# Comparing density, mean nearest-neighbour distance and Fermi velocity across crystals of two elements

Here we have calculated the density, mean nearest-neighbour distance and Fermi velocity for 6 crystals of two elements, using vdW-DF as the method and SIESTA as the program, and collected the results in a table. The mean atomic mass is listed only for comparison, since it can be found from the formula without any calculation.

| crystal | mean atomic mass (u) | density (g/cm³) | mean nearest-neighbour distance (Å) | mean Fermi velocity (×10⁵ m/s) |
|---|---|---|---|---|
| LiMg (P4/mmm) | 16 | 1.3 | 2.9975 | 9.2 |
| IrRu (R-3m) | 147 | 16.7 | 2.7438 | 6.5 |
| NbRe (Cmme) | 140 | 13.7 | 2.7422 | 4.8 |
| TaNb (P2_1/m) | 137 | 12.2 | 2.8688 | 4.0 |
| TaCo (CsCl type) | 120 | 13.3 | 2.6925 | 3.0 |
| Co3Mo (Cu3Au type) | 68 | 9.5 | 2.5646 | 2.3 |

As a rule of thumb for this table, a larger mean nearest-neighbour distance mostly comes with a higher Fermi velocity, even if not every pair of crystals follows it. An exception can be found in TaNb and IrRu. With 2.8688 Å, TaNb has a larger mean nearest-neighbour distance than IrRu with 2.7438 Å, yet its Fermi velocity (4.0 ×10⁵ m/s) is lower than the Fermi velocity of IrRu (6.5 ×10⁵ m/s). Reading down the column, we find that the Fermi velocity is highest for LiMg, at 9.2 ×10⁵ m/s, and lowest for Co3Mo, at 2.3 ×10⁵ m/s.